For 11 crystals of space group P-6m2 that contain palladium, the shear modulus and minimum optical phonon frequency given here were computed at the PET-OMat-S level using UPET.

| crystal | shear modulus (GPa) | min. optical phonon at Γ (cm⁻¹) |
|---|---|---|
| Ni3Pd | 63 | 73 |
| Fe3Pd | 112 | 106 |
| PdIr4Si | 34 | -73 |
| Al2AgPdSn2 | 11 | -100 |
| Fe2CoPd | 33 | 56 |
| NiPd2PtGe2 | 33 | -93 |
| CoNi4Pd5 | 58 | 33 |
| In2Ni3Pd | 44 | 35 |
| Co3Pd | 82 | 90 |
| In2AgAuPd2 | 13 | -45 |
| FePd9 | 40 | 23 |

In general, the minimum optical phonon frequency rises with the shear modulus, though not in every case. The trend does not hold for FePd9 and Fe2CoPd. Although the shear modulus of FePd9 is higher (40 GPa compared with 33 GPa), its minimum optical phonon frequency of 23 cm⁻¹ is lower than the 56 cm⁻¹ of Fe2CoPd. The minimum optical phonon frequencies range from -100 cm⁻¹ for Al2AgPdSn2 to 106 cm⁻¹ for Fe3Pd.

Negative entries in the phonon frequency table should be read as imaginary frequencies, and they indicate that the structure is not stable in this form. Whether all of these crystals can actually be made is not shown by such calculations, and some are known only on paper.